# Computed values of outward shift of the neighbours, maximum shift of a host atom and density of states near the Fermi level for lithium vacancies

The table lists the outward shift of the neighbours, maximum shift of a host atom and density of states near the Fermi level of 13 lithium vacancies, calculated with PBEsol in GPAW.

| crystal | crystal structure | defect | mean outward shift of neighbours (Å) | max. shift of a host atom (Å) | DOS within 0.4 eV of the Fermi level (states/eV per atom) |
|---|---|---|---|---|---|
| LiGa | Fd-3m | Li vacancy, cell of 31 atoms | -0.187 | 0.35 | 0.10 |
| LiBTeS | Pmm2 | Li vacancy, cell of 31 atoms | -0.120 | 0.37 | 0.17 |
| Li3GaIn | R3m | Li vacancy (next to 3 Ga, 4 In and 7 Li), cell of 34 atoms | -0.104 | 0.45 | 0.22 |
| Li2Ga | Cmcm | Li vacancy (14-fold site), cell of 35 atoms | -0.135 | 0.70 | 0.26 |
| Li2CdGe | Heusler | Li vacancy, cell of 31 atoms | -0.208 | 0.38 | 0.30 |
| LiZn | CsCl type | Li vacancy, cell of 31 atoms | -0.232 | 0.23 | 0.32 |
| LiPd | WC type | Li vacancy, cell of 35 atoms | -0.047 | 0.09 | 0.32 |
| Li2GaRh | F-43m | Li vacancy (next to 4 Li and 4 Rh), cell of 31 atoms | -0.107 | 0.12 | 0.33 |
| Li3Pb | Fm-3m | Li vacancy (next to 8 Li), cell of 31 atoms | -0.128 | 0.13 | 0.35 |
| Li5Tl2 | R-3m | Li vacancy (site 2 of 3), cell of 27 atoms | -0.053 | 0.23 | 0.37 |
| LiGa2Ir | I4/mmm | Li vacancy, +1.5% biaxial strain in the (001) plane, cell of 31 atoms | -0.047 | 0.12 | 0.40 |
| Li | R-3m | Li vacancy (site 1 of 2), cell of 47 atoms | -0.034 | 0.07 | 0.47 |
| LiFeP | P4/nmm | Li vacancy, cell of 23 atoms | -0.006 | 0.05 | 0.71 |

The outward shift of the neighbours ranges from -0.232 Å for the Li vacancy in LiZn to -0.006 Å for the Li vacancy in LiFeP. The outward shift of the neighbours tends to fall as the maximum shift of a host atom rises across the table. Contrary to this tendency, the outward shift of the neighbours of the Li vacancy in Li3GaIn (-0.104 Å) is larger than that of the Li vacancy in LiZn (-0.232 Å), even though the maximum shift of a host atom of the Li vacancy in Li3GaIn (0.45 Å) is larger than that of the Li vacancy in LiZn (0.23 Å).